All values of outward shift of the neighbours, maximum shift of a host atom and density of states near the Fermi level in this table come from r2SCAN calculations performed with the unnamed code on 7 copper vacancies in crystals that contain oxygen.

| crystal | crystal structure | defect | mean outward shift of neighbours (Å) | max. shift of a host atom (Å) | DOS within 0.4 eV of the Fermi level (states/eV per atom) |
|---|---|---|---|---|---|
| CaCuO2 | P4/mmm | Cu vacancy, cell of 31 atoms | 0.12 | 0.12 | 0.2 |
| Ba2LuCu3O6 | P4/mmm | Cu vacancy (4-fold site), cell of 47 atoms | 0.10 | 0.13 | 0.4 |
| LaCu7O12 | Im-3 | Cu vacancy (6-fold site), cell of 39 atoms | 0.12 | 0.18 | 0.4 |
| Cu6SnO8 | Fm-3m | Cu vacancy, cell of 29 atoms | 0.19 | 0.19 | 0.4 |
| CuO | P4_2/mmc | Cu vacancy, cell of 31 atoms | 0.21 | 0.21 | 0.5 |
| Ba2Cu3O5 | Cmmm | Cu vacancy (site 2 of 2), cell of 49 atoms | 0.21 | 0.26 | 0.3 |
| Ba2YCu3O8 | P4/mmm | Cu vacancy (6-fold site), cell of 27 atoms | 0.17 | 0.28 | 0.6 |

Moving to entries with a larger outward shift of the neighbours, one usually finds that the maximum shift of a host atom is larger as well. One deviation concerns the Cu vacancy in CuO and the Cu vacancy in Ba2YCu3O8, where the outward shift of the neighbours is larger for the Cu vacancy in CuO (0.21 Å, compared with 0.17 Å for the Cu vacancy in Ba2YCu3O8) but the maximum shift of a host atom of the Cu vacancy in CuO (0.21 Å) is smaller than that of the Cu vacancy in Ba2YCu3O8 (0.28 Å).